### Point defects in crystals that contain lanthanum: computed maximum atomic spin moment and change in volume per atom

Calculations with PBEsol in VASP 6.6.1 were carried out for 15 point defects in crystals that contain lanthanum, and the resulting maximum atomic spin moment and change in volume per atom are collected in the table.

```
crystal    crystal structure                      defect  max. spin moment of an atom (μB)  change in volume (%)
LaFe4Sb12               Im-3                    12.5% Co                              0.09                  −0.2
LaNi5                 P6/mmm                    6.67% Zn                              0.24                   1.4
LaYO3                  P-3m1                     5.56% N                              0.41                   0.6
La2O3                  P-3m1   N-doped, cell of 30 atoms                              0.44                   0.2
La2AlGaO6               I4/m  Zr-doped, cell of 40 atoms                              0.50                  −1.3
LaCo2P2               I4/mmm                      25% Ni                              0.55                   0.4
La2ScAlO6                R-3  Ti-doped, cell of 40 atoms                              0.69                  −0.9
LaNbO4                I4_1/a                      25% Ce                              0.92                  −0.8
LaAlO3                  Imma                    12.5% Ce                              0.98                  −0.2
LaCrGe3             P6_3/mmc                      25% Sr                              1.64                   0.7
LaTaO4                Cmc2_1  Ru-doped, cell of 24 atoms                              1.85                  −2.5
LaNi2As2              P4/nmm  Cr-doped, cell of 30 atoms                              2.38                   0.8
LaFeNi4                P-6m2                    8.33% Co                              2.52                   0.0
La3FeO6                   R3                     16.7% N                              2.99                  −0.8
LaMg3                  Fm-3m  Nd-doped, cell of 32 atoms                              3.27                  −0.3
```

No clear relation between change in volume per atom and maximum atomic spin moment is seen in this table. When only the 3 crystals that contain nickel are considered, the mean change in volume per atom is 0.7 %. The rest average −0.4 %. In terms of change in volume per atom, LaNi5 with 6.67% Zn comes out on top with 1.4 %, and Ru-doped LaTaO4 at the bottom with −2.5 %.